Calculations with PBEsol in VASP 6.6.1 gave the Young's modulus and Debye temperature of the 8 crystals that contain hydrogen listed here.

```
crystal,structure,Young's modulus (GPa),elastic Debye temperature (K)
LiNi3H4,Pm-3m,203.9,638.73
CaHF,P4/nmm,93.9,539.41
Li4HCl3,Pm-3m,61.0,490.03
Sr2RuH6,Fm-3m,82.8,399.12
Li2H4BrClO2,P2_1/m,40.7,381.00
SrGaSnH,P3m1,80.8,296.38
Na4H3I,Pm-3m,30.1,284.90
Cs3HF2,Immm,25.1,164.06
```

Crystals with a higher Debye temperature tended to have a higher Young's modulus as well. An exception was Li4HCl3: its Debye temperature of 490.03 K was higher than the 399.12 K of Sr2RuH6, yet its Young's modulus, 61.0 GPa, was lower than that of Sr2RuH6, 82.8 GPa.